# Summary of volume per atom, density and density of states near the Fermi level across crystals that contain silicon

Entries: 17 crystals that contain silicon. Columns: volume per atom, density and density of states near the Fermi level, as calculated with PBE in Quantum ESPRESSO 7.5. Only the mean atomic mass is not computed here. It is derived from the formula. Caveat: the calculations say nothing on whether all these crystals can be made, and some are paper crystals only.

```
crystal,volume per atom (Å³),density (g/cm³),mean atomic mass (u),DOS within 0.2 eV of the Fermi level (states/eV per atom)
WSi (CsCl type),14.3,12.3,106.0,1.097
PtSi (zinc blende),20.0,9.3,111.6,0.411
TiCoPt2Si4 (Pm),14.6,8.6,76.2,0.386
NiPdSiGe (Pmm2),14.0,7.9,66.5,0.315
ZrHfSi2 (P2_1/m),17.5,7.7,81.5,0.244
Ni3IrSi4 (Pm),12.9,7.7,60.1,0.276
ZrHfSi2 (Pmmn),18.1,7.5,81.5,0.416
Ni6Si2B (P-62m),10.3,7.5,46.6,0.450
Ni2PtSi4Ge (P2/m),14.8,7.0,62.2,0.358
SiPb (zinc blende),31.0,6.3,117.6,0.114
ZrTiSiGe (Pmmm),17.2,5.8,60.0,0.542
ZrVSi (P4/nmm),16.4,5.7,56.8,0.499
Si3Ge3PbC (R3m),20.6,5.2,65.2,0.288
TiVSi3Ge (C2),13.9,5.1,42.6,0.345
CoNiSi4Ge2 (Pm),15.5,5.0,46.9,0.387
VCoNiSi6 (I4mm),13.7,4.5,37.5,0.319
ZrSiH3 (Cmcm),9.8,4.2,24.5,0.165
```

Where the volume per atom is larger, the mean atomic mass is higher in most cases. ZrTiSiGe and WSi run against this: ZrTiSiGe has the larger volume per atom (17.2 Å³ against 14.3 Å³), yet its mean atomic mass is lower, 60.0 u against 106.0 u. NiPdSiGe and ZrVSi give one more exception. Although the volume per atom of ZrVSi is larger (16.4 Å³ compared with 14.0 Å³), the mean atomic mass of ZrVSi is lower: 56.8 u compared with 66.5 u for NiPdSiGe. The volume per atom spans 9.8 Å³ (ZrSiH3) to 31.0 Å³ (SiPb).